Maximum zone-centre phonon frequency without LO shift and density of selected crystals that contain oxygen

For 12 crystals that contain oxygen I calculated maximum zone-centre phonon frequency without LO shift and density with SevenNet-l3i5. The runs were done in SevenNet, and the results are in the table.

```
crystal             max. phonon at Γ, no LO shift (cm⁻¹)  density (g/cm³)
ZnCuO2 (R-3m)                                        435              6.7
SrCdTeO (Cmcm)                                       510              5.8
TiTaO4 (I-4m2)                                       519              6.4
Mg2HgO3 (Cm)                                         540              5.8
CdPbSb4O12 (P-31m)                                   640              6.4
Hf2TiO6 (Immm)                                       645              8.9
TiRu3O8 (P2/m)                                       664              6.2
Sr2TiRuO6 (I4/m)                                     742              5.6
SiGeP2O (P2_1)                                       751              3.2
KScZr2O6 (P4/mmm)                                    814              4.3
SiSn3O8 (P3m1)                                      1043              2.7
RbAlSiO4 (P6_3)                                     1059              3.1
```

Crystals with a higher density tend to have a lower maximum zone-centre phonon frequency without LO shift, though not without exceptions. Compare Hf2TiO6 with SrCdTeO: density 8.9 g/cm³ against 5.8 g/cm³, so Hf2TiO6 has the higher density. Its maximum zone-centre phonon frequency without LO shift, 645 cm⁻¹, is still higher than the 510 cm⁻¹ of SrCdTeO.

Splitting the table, the 3 crystals that contain silicon average 951 cm⁻¹ in maximum zone-centre phonon frequency without LO shift, against 612 cm⁻¹ for all others. Of all entries, RbAlSiO4 has the highest maximum zone-centre phonon frequency without LO shift, at 1059 cm⁻¹. ZnCuO2 has the lowest, at 435 cm⁻¹.